## Crystals that contain oxygen: minimum direct gap, volume per atom, formation energy and density

The table below lists the minimum direct gap, volume per atom, formation energy and density of 8 crystals that contain oxygen, all calculated at the PBEsol level with VASP.

| crystal | minimum direct gap (eV) | volume per atom (Å³) | formation energy (eV/atom) | density (g/cm³) |
|---|---|---|---|---|
| SrCaTi2O6 (P4mm) | 2.4 | 11.66 | -3.2514 | 4.550 |
| KScZr2O6 (P4/mmm) | 2.0 | 13.36 | -2.9628 | 4.505 |
| YTi2AgO6 (Pmn2_1) | 1.5 | 11.07 | -2.8130 | 5.829 |
| Sr3BPO3 (P6_3/mmc) | 2.3 | 18.72 | -2.3965 | 3.910 |
| SrTiSnPbO6 (Pmmm) | 2.7 | 12.71 | -2.3589 | 7.280 |
| NaTaNbAgO6 (R3) | 2.8 | 13.01 | -2.3144 | 6.393 |
| GeO2 (I-4m2) | 3.4 | 17.42 | -1.6006 | 3.325 |
| KCdHCO3 (P-6m2) | 1.3 | 13.25 | -1.2451 | 3.804 |

Of the crystals in the table, SrTiSnPbO6 has the highest density, at 7.280 g/cm³, and GeO2 the lowest, at 3.325 g/cm³. There is a general tendency for the volume per atom to be smaller in those crystals whose density is higher.

Compare SrTiSnPbO6 with YTi2AgO6. With 7.280 g/cm³ against 5.829 g/cm³, SrTiSnPbO6 has a higher density, yet its volume per atom of 12.71 Å³ is larger than the 11.07 Å³ of YTi2AgO6. SrTiSnPbO6 has the larger volume per atom, yet it is the denser of the two. The explanation lies in its heavier atoms: the mean atomic mass is 55.74 u for SrTiSnPbO6, against 38.85 u for YTi2AgO6.